## Calculated minimum direct gaps of crystals that contain gallium

I calculated the minimum direct gaps of 13 crystals that contain gallium with optB88-vdW, running SIESTA, and set out the values in the table below. The crystal structures used here had previously been relaxed with PBEsol. The column of mean atomic masses stands apart from the others: its values follow from the composition alone.

```
crystal               minimum direct gap (eV)  mean atomic mass (u)
LiGaO2 (R-3m)                            4.23                  27.2
TaGaO4 (I4_1/amd)                        3.72                  52.4
AlGa2N3 (P6_3mc)                         2.63                  34.7
AlGa2InO6 (Cm)                           2.00                  37.7
Y2GaBN4 (Pm)                             1.89                  39.3
Al3GaIn2N6 (Cm)                          1.86                  38.7
Ga3AsP2 (P3m1)                           1.21                  57.7
Sr4AlGa3Si4H4 (P3m1)                     1.09                  43.9
Y3Ga2InN6 (P3m1)                         0.98                  50.4
GaBPN (P3m1)                             0.61                  31.4
GaIn2P3 (P3m1)                           0.61                  65.4
GaInN2 (R-3m)                            0.55                  53.1
Sc3GaN4 (Pmmm)                           0.52                  32.6
```

For these crystals, mean atomic mass and minimum direct gap seem to vary independently of one another. If I take only the 3 crystals that contain oxygen, the mean minimum direct gap comes to 3.32 eV. The remaining crystals give a mean of 1.20 eV. No crystal in the table exceeds LiGaO2 in minimum direct gap (4.23 eV), and none falls below Sc3GaN4 (0.52 eV).